Calculated elastic constant C44, Debye temperature and formation energy of crystals of space group P4/mmm that contain arsenic

The values in the table below are the elastic constant C44, Debye temperature and formation energy of 11 crystals of space group P4/mmm that contain arsenic, calculated with PBEsol using VASP.

| crystal | C44 (GPa) | elastic Debye temperature (K) | formation energy (eV/atom) |
|---|---|---|---|
| RbMg4As2P | 7.35 | 270 | −0.6342 |
| KZn4As3 | 10.29 | 218 | −0.2516 |
| CsZn4AsN2 | 11.58 | 267 | 0.0365 |
| CsMg4As2P | 12.45 | 279 | −0.6557 |
| RbZn4As3 | 15.37 | 226 | −0.2597 |
| CsZn4Sb2As | 17.37 | 171 | −0.1713 |
| Zn2AsH | 29.81 | 290 | 0.1482 |
| Li5HfAs2N | 42.57 | 438 | −0.7981 |
| BaTaAsO2 | 46.88 | 386 | −1.8981 |
| Li5TiAs2N | 53.77 | 542 | −0.7542 |
| Ca2MgAsN | 63.60 | 517 | −1.0524 |

Of all the crystals in the table, Zn2AsH has the highest formation energy, at 0.1482 eV/atom, while BaTaAsO2 has the lowest, at −1.8981 eV/atom. The Debye temperature tends to move opposite to the formation energy, in the sense that crystals whose formation energy is higher mostly have a lower Debye temperature. Not every pair fits, though. Zn2AsH has a formation energy of 0.1482 eV/atom and RbZn4As3 one of −0.2597 eV/atom, so Zn2AsH is the one with the higher formation energy, and still its Debye temperature of 290 K is higher than the 226 K of RbZn4As3. If you separate out the 5 crystals that contain zinc, their mean formation energy is −0.0996 eV/atom, against −0.9654 eV/atom for the remaining ones.